This table contains calculated values of Poisson's ratio and Debye temperature for 9 crystals of three elements. The calculations used PET-OMat-S and were carried out in UPET. Mean atomic mass is listed for reference. It is determined by the formula and not by the calculations.

```
crystal    structure  Poisson's ratio  mean atomic mass (u)  elastic Debye temperature (K)
CdHg5Te6          Pm           0.2996                156.75                          149.4
Cu3Ag3Sn2         Pm           0.3944                 93.96                          191.6
In3Ni2Ag        Cmmm           0.3211                 94.95                          256.0
NiAgRh2       I4/mmm           0.3425                 93.10                          326.5
Co2Ni3Cu2         Cm           0.3072                 60.15                          443.4
Nb3WC2            Cm           0.3084                 81.10                          446.6
TiCo2Sn      Heusler           0.2578                 71.11                          449.6
Mn6FeCu         Pm-3           0.2056                 56.13                          475.4
ZrWC2         P4/mmm           0.2425                 74.77                          580.9
```

Debye temperature ranges from 149.4 K for CdHg5Te6 to 580.9 K for ZrWC2. Debye temperature and mean atomic mass tend to move in opposite directions in this table. ZrWC2 and Co2Ni3Cu2 deviate from this tendency. ZrWC2 has the higher Debye temperature of the two (580.9 K against 443.4 K), yet its mean atomic mass is higher than that of Co2Ni3Cu2 (74.77 u against 60.15 u). Splitting the table into the 3 crystals that contain silver and the remainder gives mean Debye temperatures of 258.0 K and 424.2 K, respectively.